## Table of longitudinal speed of sound, minimum optical phonon frequency and Poisson's ratio, crystals of space group Cm

This table holds longitudinal speed of sound, minimum optical phonon frequency and Poisson's ratio for 10 crystals of space group Cm, all calculated in MACE at the MACE-MPA-0 level.

\begin{tabular}{lrrr}
\hline
crystal & longitudinal speed of sound (km/s) & min. optical phonon at Γ (cm⁻¹) & Poisson's ratio \\
\hline
TaNb2VC2 & 6.04 & 119.7 & 0.345 \\
Al4Ni3 & 5.88 & 104.5 & 0.299 \\
Al4Rh3 & 5.04 & 79.5 & 0.292 \\
ZrTa3WC5 & 7.05 & 57.6 & 0.267 \\
Al3In2As4N & 4.96 & 56.7 & 0.326 \\
LaLu3Y2O9 & 5.26 & 56.2 & 0.324 \\
Ga5SbAs4 & 4.31 & 55.9 & 0.280 \\
ZnCdCu2O4 & 4.80 & 50.0 & 0.409 \\
SiPb2C & 2.49 & 29.1 & 0.335 \\
Sn4Pb2Se5S & 3.29 & 20.5 & 0.308 \\
\hline
\end{tabular}

The highest longitudinal speed of sound in the table belongs to ZrTa3WC5 (7.05 km/s), the lowest to SiPb2C (2.49 km/s). As a rule, the longitudinal speed of sound is higher in crystals whose minimum optical phonon frequency is higher. Al4Ni3 and ZrTa3WC5 go against this tendency. Al4Ni3 has the higher minimum optical phonon frequency (104.5 cm⁻¹ against 57.6 cm⁻¹), yet its longitudinal speed of sound is lower: 5.88 km/s against 7.05 km/s. The minimum optical phonon frequency of ZrTa3WC5 and Al3In2As4N is almost equal, 57.6 cm⁻¹ and 56.7 cm⁻¹. Their longitudinal speed of sound differs clearly: 7.05 km/s against 4.96 km/s.